For 14 crystals that contain silver, we calculated the minimum optical phonon frequency and volume per atom with PET-OMat-S, using UPET. The results are collected in the following table. The column with the mean atomic mass needs no calculation, since the formula alone determines it.

| crystal | mean atomic mass (u) | min. optical phonon at Γ (cm⁻¹) | volume per atom (Å³) |
|---|---|---|---|
| Al4Ni2AgIr (P4/mmm) | 65.68 | 78 | 13.60 |
| AlCoAgAs (Pm) | 67.18 | 50 | 15.66 |
| CoCuAgSn (F-43m) | 87.26 | 119 | 15.47 |
| InNi3AgBi (P-6m2) | 101.29 | −54 | 16.43 |
| Co2Ag3PdSn2 (Pm) | 98.16 | 61 | 16.79 |
| Ni4CuAgSn2 (R-3m) | 80.45 | 70 | 14.02 |
| NiCuAgBi (F-43m) | 109.77 | 81 | 17.23 |
| LiNd2AgSb4 (P-4m2) | 111.29 | 48 | 25.78 |
| HfAgGe (I4/mmm) | 119.66 | 69 | 18.38 |
| InAgAu2Sb (P3m1) | 147.68 | 52 | 23.24 |
| ZnAg2Ge (F-43m) | 88.44 | 59 | 17.61 |
| AgW3 (Fm-3m) | 164.85 | 93 | 16.44 |
| Ag2PdO2 (Immm) | 70.83 | 40 | 14.31 |
| AlCoAg2 (R-3m) | 75.41 | 55 | 15.62 |

Crystals with a higher mean atomic mass mostly have a larger volume per atom as well. An exception: Ni4CuAgSn2 has a mean atomic mass of 80.45 u and AlCoAgAs one of 67.18 u, so the mean atomic mass of Ni4CuAgSn2 is higher. Even so, the volume per atom of Ni4CuAgSn2 (14.02 Å³) is smaller than that of AlCoAgAs (15.66 Å³). Compare NiCuAgBi and LiNd2AgSb4: with a mean atomic mass of 109.77 u and 111.29 u, they are very close, yet the volume per atom is 17.23 Å³ for one and 25.78 Å³ for the other. Some of the phonon frequencies in the table may be negative. These are imaginary frequencies written with a minus sign, and they show that the structure is not stable as given. Whether all of these crystals can be made is not something these calculations answer. A few of them are known only on paper.